For 12 crystals that contain lead, the maximum atomic spin moments were calculated with r2SCAN, using VASP 6.6.1, and are summarised in the table. The geometries were taken from an earlier relaxation with PBE+U. Unlike the other values, the mean atomic mass was not calculated but taken from the formula.

| crystal | structure | max. spin moment of an atom (μB) | mean atomic mass (u) |
|---|---|---|---|
| V4Pb2O9F2 | C2/m | 0.99 | 47 |
| CaV2PbO6 | Amm2 | 0.97 | 45 |
| VPb7Bi2O12 | C2 | 0.91 | 96 |
| V4PbO8 | C2/m | 1.74 | 41 |
| Mn3Ni4PbO12 | Im-3 | 3.74 | 40 |
| Fe2Pb3O8 | C2 | 3.80 | 66 |
| CoPb2TeO6 | P2_1/c | 2.68 | 70 |
| Rb3Mn2PbF9 | P4/mmm | 4.62 | 50 |
| MnPtPbO4 | Pbam | 4.49 | 74 |
| NiPb2B2O6 | P2_1/c | 1.67 | 54 |
| CrFe2Pb3O8 | P2_1 | 4.04 | 65 |
| HfCr4Pb5O15 | Cmm2 | 2.80 | 66 |

For Rb3Mn2PbF9, a maximum atomic spin moment of 4.62 μB is obtained, the largest in the table. The smallest, 0.91 μB, is obtained for VPb7Bi2O12. Within this set, the maximum atomic spin moment cannot be inferred from the mean atomic mass, as no clear relation between them is seen. The 4 crystals that contain vanadium have a mean maximum atomic spin moment of 1.15 μB, the others one of 3.48 μB.